Below you will find 7 crystals that contain aluminium, each with its effective electron mass, effective hole mass, formation energy and minimum direct gap as calculated in SIESTA 5.4.2 with PBEsol.

| crystal | electron mass (mₑ) | hole mass (mₑ) | formation energy (eV/atom) | minimum direct gap (eV) |
|---|---|---|---|---|
| AlIn4SbP4 (I-4) | 0.1 | 0.16 | -0.220 | 0.9 |
| Al4Sb3As (P-43m) | 0.2 | 0.18 | -0.188 | 0.9 |
| Sc4AlInN6 (C2/m) | 0.4 | 0.47 | -1.750 | 1.6 |
| Sc2Al3GaN6 (Cm) | 0.4 | 0.54 | -1.542 | 1.6 |
| Al3In2AsP4 (R3m) | 0.3 | 0.26 | -0.387 | 1.8 |
| Zn2AlCuS4 (I-42m) | 0.2 | 0.57 | -0.827 | 1.9 |
| ScAl4GaN6 (P3m1) | 1.0 | 0.87 | -1.505 | 3.1 |

The formation energy is highest for Al4Sb3As (-0.188 eV/atom) and lowest for Sc4AlInN6 (-1.750 eV/atom). The formation energy and the effective electron mass mostly move in opposite directions here, with a higher formation energy usually meaning a smaller effective electron mass. The tendency does not hold for ScAl4GaN6 and Sc4AlInN6. Although ScAl4GaN6 has a higher formation energy (-1.505 eV/atom against -1.750 eV/atom), its effective electron mass (1.0 mₑ) is larger than that of Sc4AlInN6 (0.4 mₑ). Averaged over the 3 crystals that contain scandium, the formation energy is -1.599 eV/atom. For the remaining crystals the mean is -0.405 eV/atom.